Results for crystals of space group P-3m1 that contain copper: formation energy and lattice parameter a

Calculations with HSE06, performed in the unnamed plane-wave code, provide the formation energy and lattice parameter a of the 7 crystals of space group P-3m1 that contain copper tabulated below.

```json
[
  {"crystal": "CaCu2S2", "formation energy (eV/atom)": -1.12, "a (Å)": 3.934},
  {"crystal": "CaCu2Se2", "formation energy (eV/atom)": -1.04, "a (Å)": 4.114},
  {"crystal": "Al3Cu2", "formation energy (eV/atom)": -0.17, "a (Å)": 4.122},
  {"crystal": "Ga3Cu2", "formation energy (eV/atom)": -0.06, "a (Å)": 4.204},
  {"crystal": "CaCu2Te2", "formation energy (eV/atom)": -0.83, "a (Å)": 4.391},
  {"crystal": "Cu2Sn3", "formation energy (eV/atom)": 0.12, "a (Å)": 4.418},
  {"crystal": "In3Cu2", "formation energy (eV/atom)": -0.01, "a (Å)": 4.544}
]
```

In general, the formation energy is higher where the lattice parameter a is larger. A counterexample is provided by CaCu2Te2 and Al3Cu2. The former has the larger lattice parameter a, 4.391 Å as opposed to 4.122 Å, but the lower formation energy, -0.83 eV/atom as opposed to -0.17 eV/atom.